## Surface energy and mean nearest-neighbour distance, calculated for films with (100) faces

For each of 9 films with (100) faces, the table gives the surface energy and mean nearest-neighbour distance as calculated with PET-OMat-S in UPET.

```
crystal        crystal structure    film  surface energy (J/m²)  mean nearest-neighbour distance (Å)
YC2(100)                  I4/mmm   7.2 Å                  1.142                                1.684
VAlO4(100)                 I-4m2   7.4 Å                  0.270                                1.768
FeMoP(100)                  Pnma  11.7 Å                  2.938                                2.295
PtIrSi2(100)              Pmn2_1   5.3 Å                  1.768                                2.369
CoGe(100)                   C2/m  11.4 Å                  1.654                                2.375
LaNi2As2(100)             P4/nmm   4.3 Å                  0.806                                2.451
GaAlAs2(100)                  C2  20.3 Å                  0.637                                2.474
TaW2Mo2(100)                C2/m   6.5 Å                  3.410                                2.626
GaSb(100)                  I-4m2  13.6 Å                  0.246                                2.866
```

The largest mean nearest-neighbour distance belongs to GaSb(100) and the smallest mean nearest-neighbour distance to YC2(100). The mean nearest-neighbour distance does not follow the surface energy in any clear way here.